**Point defects in crystals that contain gallium: change in volume per atom and distance to the site's neighbours**

Below are 9 point defects in crystals that contain gallium. Their change in volume per atom and distance to the site's neighbours were calculated with CHGNet 0.3.0. The program was the chgnet package.

| crystal | crystal structure | defect | change in volume (%) | mean distance to neighbours (Å) |
|---|---|---|---|---|
| Ga2InN3 | P3m1 | Si-doped, cell of 24 atoms | -1.78 | 1.802 |
| Mn6Ga2CN | P4/mmm | 16.7% Cu | 3.35 | 1.944 |
| Al5GaN6 | Cm | 6.67% Sn | 2.50 | 2.078 |
| AlGa2In2P5 | R3m | Ru-doped, cell of 30 atoms | -1.37 | 2.281 |
| AlGaPN | P3m1 | 25% Pb | 6.08 | 2.333 |
| Al3GaP2N2 | Pm | Ge-doped, cell of 32 atoms | 0.69 | 2.443 |
| GaIn7Sb8 | P-4m2 | 6.25% Ge | -1.50 | 2.589 |
| GaInSbAs | R3m | 14.3% Zn, +1.5% biaxial strain in the (0001) plane | -0.31 | 2.593 |
| Al3Ga4As7 | R3m | Pb-doped, cell of 42 atoms | 2.32 | 2.796 |

Compare the change in volume per atom with the distance to the site's neighbours. No clear pattern appears.